Below are 14 crystals that contain aluminium with their mean nearest-neighbour distances. The values come from calculations with rev-vdW-DF2, run in VASP. The mean atomic mass comes from the chemical formula, not from the calculations.

| crystal | mean nearest-neighbour distance (Å) | mean atomic mass (u) |
|---|---|---|
| AlB2N3 (Fmm2) | 1.497 | 15 |
| AlSb (rock salt) | 2.876 | 74 |
| GaAlP2 (P3m1) | 2.372 | 40 |
| LuAl2GaO6 (P4/mmm) | 1.982 | 39 |
| AlBAs2 (C2/m) | 2.104 | 47 |
| AlBN2 (Pm) | 1.536 | 16 |
| AlB2N3 (Cm) | 1.541 | 15 |
| AlBN2 (Amm2) | 1.560 | 16 |
| Al4Sb3P (P-43m) | 2.531 | 63 |
| AlBAs2 (Pmm2) | 2.070 | 47 |
| AlSnPS (P3m1) | 2.446 | 52 |
| Al3Ag (Pmmm) | 2.831 | 47 |
| Al2SbAs (P4/mmm) | 2.769 | 63 |
| AlBP2 (C2/m) | 2.019 | 25 |

Of these crystals, AlSb has the largest mean nearest-neighbour distance, at 2.876 Å. AlB2N3 (Fmm2) has the smallest mean nearest-neighbour distance, at 1.497 Å. In general, the higher the mean atomic mass, the larger the mean nearest-neighbour distance. One exception is Al4Sb3P against Al3Ag. Al4Sb3P has the higher mean atomic mass (63 u against 47 u), but its mean nearest-neighbour distance is smaller: 2.531 Å against 2.831 Å.